# Crystals of two elements: static permittivity, volume per atom, birefringence and refractive index

This brief covers 6 crystals of two elements. The static permittivity, volume per atom, birefringence and refractive index in the table come from my PBEsol calculations in VASP.

| crystal | static relative permittivity | volume per atom (Å³) | birefringence, extraordinary less ordinary index | long-wavelength refractive index |
|---|---|---|---|---|
| BaTe (rock salt) | 12.79 | 42.30 | 0.0000 | 2.52 |
| Ge3N4 (P6_3/m) | 10.08 | 12.36 | 0.0278 | 2.26 |
| HfO2 (P4_2/mnm) | 26.11 | 12.34 | 0.1344 | 2.17 |
| B6P (R-3m) | 7.93 | 8.67 | 0.0005 | 2.76 |
| Li2O (antifluorite) | 7.31 | 8.04 | 0.0000 | 1.72 |
| CO2 (P4_12_12) | 7.09 | 7.57 | 0.0055 | 1.82 |

BaTe has the largest volume per atom here (42.30 Å³), while CO2 has the smallest (7.57 Å³). As a rule, the volume per atom is larger where the static permittivity is higher, with some exceptions.

Compare HfO2 with BaTe: HfO2 has the higher static permittivity (26.11 versus 12.79), but a volume per atom (12.34 Å³) that is smaller than that of BaTe (42.30 Å³). The crystals that contain oxygen, 3 in number, average 9.32 Å³ in volume per atom, while the rest average 21.11 Å³.